## Crystals that contain gallium compared by mean nearest-neighbour distances

This table covers 7 crystals that contain gallium. Its columns give the mean nearest-neighbour distances, computed with PET-OMAD-S using UPET. The mean atomic mass needs no calculation of this kind. You can read it off the formula.

```
crystal,mean atomic mass (u),mean nearest-neighbour distance (Å)
GaAu (P2_13),133.35,2.67
GaIn2AsP2 (P4mm),72.71,2.55
GaRu3Ge2 (P-6m2),86.37,2.55
AlGa7N8 (P3m1),39.19,1.94
GaAgO2 (R3m),52.40,1.93
ScGaSi2O7 (C2),25.71,1.70
GaInB6P4N4 (Cm),26.83,1.69
```

The mean nearest-neighbour distance and the mean atomic mass tend to move together. A larger mean nearest-neighbour distance usually comes with a higher mean atomic mass. There can be exceptions. Compare AlGa7N8 with GaAgO2. The mean nearest-neighbour distance is 1.94 Å for AlGa7N8 and 1.93 Å for GaAgO2. The mean atomic mass is 39.19 u for AlGa7N8 and 52.40 u for GaAgO2. So here the trend breaks, since the mean atomic mass of AlGa7N8 is lower. GaAu has the largest mean nearest-neighbour distance here, 2.67 Å. GaInB6P4N4 has the smallest, 1.69 Å.